For 19 crystals that contain bismuth, the density and mean nearest-neighbour distance were obtained from PBE calculations in VASP and are collected in the following table.

```
crystal	density (g/cm³)	mean nearest-neighbour distance (Å)
K5Sr2Bi3 (I4/mmm)	3.67	3.633
Cs5Sr2Bi3 (I4/mmm)	4.60	3.832
Al3Ga3Bi2SbAs3 (Cm)	5.27	2.560
Sr2NbBiO6 (Pmm2)	5.44	2.099
TaV2BiO10 (Pm)	5.51	1.836
LaBiS3 (P3m1)	5.56	2.836
BiNO4 (I4_1/amd)	6.33	1.564
CsMn2Bi2 (I4/mmm)	6.50	3.065
TiZnBi2O6 (Amm2)	6.65	1.940
NaLuBiI (P4/mmm)	7.05	3.111
Bi2Se3 (Pnma)	7.13	2.797
CsNaCd8Bi6 (Pmmm)	7.13	3.140
GaCd6Bi (R-3m)	7.96	3.019
BaHfBiAs (R3m)	8.18	2.971
TaPb2BiO6 (Amm2)	8.35	2.079
BaRuBi2 (I4/mmm)	8.67	3.078
Bi2TeC (Cm)	9.00	2.578
Ag2SnBi (P-6m2)	9.31	3.044
PbBi (R-3m)	10.75	3.555
```

When the mean nearest-neighbour distance is compared with the density, no clear pattern emerges.